## Crystals of space group Pm and their band gaps

For this table we took 13 crystals of space group Pm and ran r2SCAN+D4 calculations in VASP to get their band gaps. We did not relax the structures in these runs. That had been done beforehand with r2SCAN. The mean atomic mass in the table was not a calculated result. It followed directly from the formula.

```
crystal	band gap (eV)	mean atomic mass (u)
Zn2SeS	2.1	60
Mg2ZnCdO4	1.6	36
Be7HgTe8	1.4	80
Zn7HgTe8	1.3	105
AlIn3N4	0.7	53
Zn3Cd3Te4S2	0.6	92
In6SbAsP4	0.2	84
Al3In5Sb5P3	0.2	85
ZnCdCu2O4	0.0	46
Cd3Hg3Te4S2	0.0	126
AlGa2In5Sb5P3	0.0	90
Ga3In5Sb5P3	0.0	93
B2AsN	0.0	28
```

When we split the table, the 5 crystals that contain zinc averaged a band gap of 1.1 eV and the rest one of 0.3 eV. Between mean atomic mass and band gap we found no clear relation in this table.